Maximum zone-centre phonon frequency without LO shift, density, formation energy and volume per atom of crystals of space group P-6

For 13 crystals of space group P-6 I computed maximum zone-centre phonon frequency without LO shift, density, formation energy and volume per atom at the PET-OMat-S level in UPET 0.3.1. The table gives the values.

| crystal | max. phonon at Γ, no LO shift (cm⁻¹) | density (g/cm³) | formation energy (eV/atom) | volume per atom (Å³) |
|---|---|---|---|---|
| Hf6FeTeS | 237.5 | 12.326 | -0.4972 | 19.3 |
| Ta2MoN3 | 661.1 | 12.230 | -0.8450 | 11.3 |
| Ta2RuN3 | 717.1 | 12.127 | -0.4088 | 11.5 |
| TaCrN2 | 692.1 | 10.532 | -0.7064 | 10.3 |
| Ru6SiGe2 | 401.6 | 10.052 | -0.0445 | 14.3 |
| TaNbVN3 | 655.8 | 9.306 | -1.0167 | 10.9 |
| Lu3Mn3Ga2Si | 296.8 | 8.645 | -0.3853 | 18.3 |
| NbMoN2 | 654.6 | 7.999 | -0.6972 | 11.3 |
| VRu2N3 | 622.5 | 7.949 | 0.0924 | 10.3 |
| Nb3Co3Si2Ge | 408.5 | 7.789 | -0.5470 | 13.8 |
| VMo2N3 | 647.2 | 7.650 | -0.5810 | 10.3 |
| Ca2Hg2CS | 327.5 | 6.828 | -0.1214 | 21.3 |
| Si3Sn3P8 | 473.1 | 3.193 | 0.1738 | 25.6 |

Among the entries, 7 crystals contain nitrogen. Their mean volume per atom comes to 10.8 Å³, while the remaining crystals give 18.8 Å³. As a rule, the volume per atom is smaller where the maximum zone-centre phonon frequency without LO shift is higher, though not in every case. An exception is Ta2RuN3: its maximum zone-centre phonon frequency without LO shift (717.1 cm⁻¹) is higher than that of VRu2N3 (622.5 cm⁻¹), yet its volume per atom (11.5 Å³) is larger than that of VRu2N3 (10.3 Å³). Comparing Ta2MoN3 with VMo2N3 gives another exception. Ta2MoN3 has the higher maximum zone-centre phonon frequency without LO shift, 661.1 cm⁻¹ compared with 647.2 cm⁻¹. Its volume per atom, however, is larger, with 11.3 Å³ for Ta2MoN3 and 10.3 Å³ for VMo2N3.